Calculated values of density and mean nearest-neighbour distance are given for 12 crystals that contain aluminium. The calculations used r2SCAN in GPAW.

```
crystal       structure  density (g/cm³)  mean nearest-neighbour distance (Å)
ScZrAl6           Fm-3m              3.6                               2.8894
Zr10AlGaSn6       P-31m              7.4                               2.8680
AlGa             P4/mmm              4.8                               2.8404
NbAl3        Cu3Au type              4.6                               2.8107
Al3Co2CuW2         Pmmm              9.9                               2.5551
Al2CuRu            Cmme              6.8                               2.5428
AlHgSbS             R3m              5.7                               2.4663
NaAlS2             P3m1              2.0                               2.2974
LiAlS2             P3m1              2.1                               2.2325
AlMoN2            P-3m1              6.8                               2.0579
AlBiO3              R3c              8.4                               1.9533
AlAuO2             P3m1              8.2                               1.8922
```

The mean nearest-neighbour distance of ScZrAl6 is the largest in the table, at 2.8894 Å, and that of AlAuO2 the smallest, at 1.8922 Å. No clear link between the mean nearest-neighbour distance and the density appears in these data. The mean nearest-neighbour distance is almost equal for ScZrAl6 and Zr10AlGaSn6, at 2.8894 Å and 2.8680 Å, yet their density differs clearly, 3.6 g/cm³ against 7.4 g/cm³.